**Formation energy, mean nearest-neighbour distance and density computed for crystals that contain yttrium**

For 14 crystals that contain yttrium, the formation energy, mean nearest-neighbour distance and density were calculated at the PBEsol level using VASP. The results are collected in the following table. The mean atomic mass is not a result of the calculations. It follows directly from the chemical formula.

\begin{tabular}{lrrrr}
\hline
crystal & mean atomic mass (u) & formation energy (eV/atom) & mean nearest-neighbour distance (Å) & density (g/cm³) \\
\hline
LuYMg (C2) & 96.1 & 0.061 & 3.3296 & 5.852 \\
Y2ScTl9 (P-3m1) & 171.8 & -0.259 & 3.2362 & 11.366 \\
Rb3Y2P3 (R-3m) & 65.9 & -0.424 & 2.9704 & 2.629 \\
Y2BiP3 (P-6m2) & 80.0 & -0.854 & 2.8427 & 5.657 \\
Y4Al2Si4SnPb (P-1) & 70.7 & -0.548 & 2.7676 & 5.603 \\
Y3Sc3FeP2 (Amm2) & 57.7 & -0.750 & 2.7301 & 4.735 \\
Na3Lu2YS6 (C2/m) & 58.3 & -1.862 & 2.7231 & 4.513 \\
YScAl2As4 (I4/mmm) & 60.9 & -0.727 & 2.7125 & 4.927 \\
K2Y2SO3 (Pm) & 42.0 & -2.560 & 2.4548 & 3.804 \\
BaY2NiO5 (Immm) & 50.4 & -2.819 & 2.1869 & 6.328 \\
YInB2N4 (Pmmm) & 35.2 & 0.735 & 2.1751 & 5.544 \\
Y2GaN3 (Cm) & 48.3 & -1.189 & 2.0865 & 5.286 \\
Y2AgAuO4 (P-6m2) & 68.3 & -2.326 & 2.0787 & 7.026 \\
YIn4B3N8 (P3m1) & 43.3 & -0.019 & 1.8408 & 5.963 \\
\hline
\end{tabular}

Crystals with a larger mean nearest-neighbour distance tend to have a higher mean atomic mass as well. The trend does not hold for every pair. Y3Sc3FeP2 has the larger mean nearest-neighbour distance (2.7301 Å against 2.0787 Å), yet its mean atomic mass is lower than that of Y2AgAuO4 (57.7 u against 68.3 u). Another counterexample follows from the values for Rb3Y2P3 and Y4Al2Si4SnPb. The mean nearest-neighbour distance is 2.9704 Å for Rb3Y2P3 and 2.7676 Å for Y4Al2Si4SnPb, and the mean atomic mass is 65.9 u for Rb3Y2P3 and 70.7 u for Y4Al2Si4SnPb, so Rb3Y2P3 has the larger mean nearest-neighbour distance but its mean atomic mass is lower.